Listed here are 10 point defects in crystals that contain silicon with their distance to the site's neighbours and maximum gap near the Fermi level. The values were calculated with PBEsol, using GPAW.

```
crystal  crystal structure                                                             defect  mean distance to neighbours (Å)  max. gap near the Fermi level (eV)
Si5Sn                I-4m2                                         Bi-doped, cell of 30 atoms                             2.65                                 0.2
Si2Ge                   Cm                                         Sn-doped, cell of 36 atoms                             2.55                                 0.4
Si                 diamond                                                           1.85% Al                             2.42                                 0.4
MgSiN2              Pna2_1                                          S-doped, cell of 32 atoms                             2.24                                 3.3
SnSiO4                Cmmm  Bi-doped, +1% biaxial strain in the (001) plane, cell of 24 atoms                             2.16                                 0.9
Si3Ge2                 R3m                                          B-doped, cell of 30 atoms                             2.08                                 0.4
SiGeN2O                 Cc                                          F-doped, cell of 30 atoms                             2.06                                 1.8
Si3GeC4               P3m1                                          B-doped, cell of 32 atoms                             1.96                                 1.5
Si5GeN8                I-4                                         Al-doped, cell of 28 atoms                             1.86                                 3.5
TiSiO4                P321                                                            12.5% N                             1.79                                 2.7
```

- No crystal in the table exceeds the maximum gap near the Fermi level of Al-doped Si5GeN8, which is 3.5 eV, and none falls below that of Bi-doped Si5Sn, which is 0.2 eV.
- Crystals with a larger maximum gap near the Fermi level tend to have a smaller distance to the site's neighbours, although the relation is not strict.
- The tendency does not hold for S-doped MgSiN2 and B-doped Si3GeC4. With a maximum gap near the Fermi level of 3.3 eV, S-doped MgSiN2 exceeds B-doped Si3GeC4 (1.5 eV), while its distance to the site's neighbours of 2.24 Å is larger than the 1.96 Å of B-doped Si3GeC4.